### Computed lattice parameters a of crystals of space group Pm-3m

Calculations with r2SCAN+D3(BJ)-ATM in the unnamed code gave the lattice parameters a for 9 crystals of space group Pm-3m, which are tabulated below. The mean atomic mass in the table was obtained directly from the formula and not from the calculations.

| crystal | mean atomic mass (u) | a (Å) |
|---|---|---|
| NaLi3H4 | 6.0 | 4.23 |
| Li4ClF3 | 15.0 | 4.36 |
| ZrTa3C4 | 85.3 | 4.51 |
| Na3LiH4 | 10.0 | 4.61 |
| Zr3TaC4 | 62.8 | 4.63 |
| Li4Cl3F | 19.1 | 4.89 |
| Mg4Se3S | 45.8 | 5.38 |
| La4SeS3 | 91.3 | 5.92 |
| La4Se3S | 103.1 | 6.03 |

Among these crystals, the lattice parameter a was largest for La4Se3S, with 6.03 Å, and smallest for NaLi3H4, with 4.23 Å. In general, a larger lattice parameter a went together with a higher mean atomic mass, although not in every case. Against this tendency, the lattice parameter a of Li4Cl3F (4.89 Å) exceeded that of ZrTa3C4 (4.51 Å), while the mean atomic mass of Li4Cl3F, at 19.1 u, was lower than that of ZrTa3C4, at 85.3 u. Grouping the crystals showed a mean lattice parameter a of 5.78 Å for the 3 that contain sulfur, against 4.54 Å for all others. For Na3LiH4 and Zr3TaC4, the lattice parameter a was almost equal (4.61 Å against 4.63 Å), whereas the mean atomic mass differed clearly (10.0 u against 62.8 u).